Crystals that contain selenium, calculated elastic constant C44 and formation energy

Calculated elastic constant C44 and formation energy for 18 crystals that contain selenium. Method LDA, program VASP.

<table>
<tr><th>crystal</th><th>C44 (GPa)</th><th>formation energy (eV/atom)</th></tr>
<tr><td>Ag2Se (antifluorite)</td><td>2.3</td><td>0.045</td></tr>
<tr><td>Cu2Se (antifluorite)</td><td>4.6</td><td>0.029</td></tr>
<tr><td>LiBSe2 (P3m1)</td><td>8.5</td><td>-0.321</td></tr>
<tr><td>CdPbTeSe (R3m)</td><td>29.6</td><td>-0.383</td></tr>
<tr><td>Cd4Te3Se (P-43m)</td><td>21.5</td><td>-0.393</td></tr>
<tr><td>CdHgSeS (R3m)</td><td>13.8</td><td>-0.394</td></tr>
<tr><td>Sn2SeS (P4/mmm)</td><td>16.1</td><td>-0.465</td></tr>
<tr><td>Cd2SeS (P4/mmm)</td><td>31.7</td><td>-0.514</td></tr>
<tr><td>PbSe (rock salt)</td><td>17.7</td><td>-0.530</td></tr>
<tr><td>Pb2SeS (P4/mmm)</td><td>18.4</td><td>-0.560</td></tr>
<tr><td>Si2SeS3 (P-3m1)</td><td>10.4</td><td>-0.632</td></tr>
<tr><td>YInAg2Se4 (I-4)</td><td>7.6</td><td>-0.654</td></tr>
<tr><td>Cs2RbTaSe8 (I-42m)</td><td>5.5</td><td>-0.725</td></tr>
<tr><td>MgCdSe2 (P3m1)</td><td>13.2</td><td>-0.887</td></tr>
<tr><td>Mg4Te3Se (P-43m)</td><td>18.1</td><td>-0.928</td></tr>
<tr><td>MgZnSe2 (P6_3mc)</td><td>16.3</td><td>-0.931</td></tr>
<tr><td>Bi2SeO2 (I4/mmm)</td><td>23.1</td><td>-1.218</td></tr>
<tr><td>ZrSeS (P3m1)</td><td>13.4</td><td>-1.508</td></tr>
</table>

Checked elastic constant C44 against formation energy: no clear connection in these data. Of all entries, Cd2SeS has the highest elastic constant C44 and Ag2Se the lowest (31.7 GPa and 2.3 GPa).